**Calculated mean nearest-neighbour distance, transverse speed of sound and longitudinal speed of sound for crystals of space group Im-3m**

The table below gives mean nearest-neighbour distance, transverse speed of sound and longitudinal speed of sound for 9 crystals of space group Im-3m, all calculated with PET-OMAD-S using UPET 0.3.1.

```
crystal,mean nearest-neighbour distance (Å),transverse speed of sound (km/s),longitudinal speed of sound (km/s)
Re3MoO12,1.87,4.414,7.89
Cs4IBr3,3.74,1.346,2.35
InSb7,3.23,1.377,3.28
Al3Ru4Si,2.56,3.658,6.65
Ti4FeRe3,2.64,2.533,5.15
Y4CuIr3,2.94,1.831,3.95
Al4NiOs3,2.57,3.067,5.58
Al4CoRu3,2.55,3.767,6.71
Sc4CuRu3,2.75,2.733,5.29
```

I checked the order: by transverse speed of sound and by longitudinal speed of sound, every crystal lands in the same place.